In what follows, 14 films that contain magnesium are compared by their mean nearest-neighbour distance, surface energy and band gap, all calculated with PBE in SIESTA.

| crystal | crystal structure | film | mean nearest-neighbour distance (Å) | surface energy (J/m²) | band gap (eV) |
|---|---|---|---|---|---|
| CaMg2Bi2(11-20) | P-3m1 | 9.5 Å | 3.003 | 0.56 | 0.73 |
| Mg3Bi2(11-20) | P-3m1 | 4.7 Å | 2.943 | 0.38 | 1.14 |
| Mg2Zn(110) | C2/c | 8.6 Å | 2.893 | 0.99 | 0.00 |
| MgAu(110) | CsCl type | 11.5 Å | 2.836 | 1.00 | 0.00 |
| Mg3Au(0001) | P6_3/mmc | 17.1 Å | 2.779 | 1.04 | 0.00 |
| MgTe(10-10) | wurtzite | 7.9 Å | 2.766 | 0.31 | 2.54 |
| MgZn(001) | C2/m | 4.6 Å | 2.757 | 1.00 | 0.00 |
| MgRh(110) | CsCl type | 4.4 Å | 2.665 | 1.56 | 0.00 |
| MgSnAs2(11-20) | R3m | 8.7 Å | 2.607 | 0.48 | 0.54 |
| MgTiNi2Bi2(11-20) | R3m | 6.4 Å | 2.535 | 1.10 | 0.00 |
| MgMnS2(010) | Cm | 5.5 Å | 2.424 | 0.74 | 0.44 |
| MgZnHgS3(11-20) | P3m1 | 7.9 Å | 2.404 | 0.41 | 2.03 |
| Mg2CdO3(110) | I4/mmm | 6.7 Å | 2.152 | 0.70 | 1.40 |
| MgCdO2(10-10) | R-3m | 4.5 Å | 2.039 | 1.64 | 0.00 |

With 1.64 J/m², MgCdO2(10-10) has the highest surface energy in the table, and MgTe(10-10) has the lowest, at 0.31 J/m². Crystals with a larger band gap mostly have a lower surface energy. For Mg2CdO3(110), the band gap of 1.40 eV exceeds the 0.54 eV of MgSnAs2(11-20), yet its surface energy is higher, 0.70 J/m² against 0.48 J/m², contrary to the trend.